Computed volume per atom, density and maximum atomic spin moment across crystals that contain chromium

For 17 crystals that contain chromium, the volume per atom, density and maximum atomic spin moment were calculated with PBE using GPAW, and the results are collected in the following table.

```
crystal    structure  volume per atom (Å³)  density (g/cm³)  max. spin moment of an atom (μB)
Cr2Te3           R-3                25.147             6.43                             2.978
ZrCrAgSe4       P2/m                23.530             5.72                             2.758
CrFeTe2         Imm2                21.113             7.14                             3.082
NaCrSe2         R-3m                21.047             4.59                             2.829
CrSb       NiAs type                20.350             7.09                             2.664
CrGa4           Immm                18.727             5.87                             2.901
CrAgS2           R3m                18.444             5.04                             2.718
Cr2S3            R-3                17.665             3.76                             2.801
CrCuS2           R3m                16.544             4.51                             2.710
Cr3Fe3Bi2      P-6m2                15.986             9.63                             2.364
CrGa8W          C2/m                15.866             8.31                             1.876
CrGa2Fe       P4/mmm                13.377             7.67                             2.697
MgCr4O8        F-43m                11.146             4.13                             2.374
Hf2CrN3        P-3m1                10.758            11.60                             1.966
CrFeBP        Pmn2_1                 9.859             6.30                             1.131
CrO2        P4_2/mnm                 9.660             4.81                             2.029
TiCr3N4        Pm-3m                 9.148             5.90                             2.431
```

Of all the entries, CrFeTe2 reaches the largest maximum atomic spin moment and CrFeBP the smallest maximum atomic spin moment, at 3.082 μB and 1.131 μB respectively. In most cases, a crystal with a larger volume per atom also has a larger maximum atomic spin moment. Against this trend, CrGa8W has a larger volume per atom than TiCr3N4 (15.866 Å³ and 9.148 Å³), but a maximum atomic spin moment that is smaller, 1.876 μB as opposed to 2.431 μB. It is usual for PBE to give volumes slightly above measured values, so that densities come out slightly too low.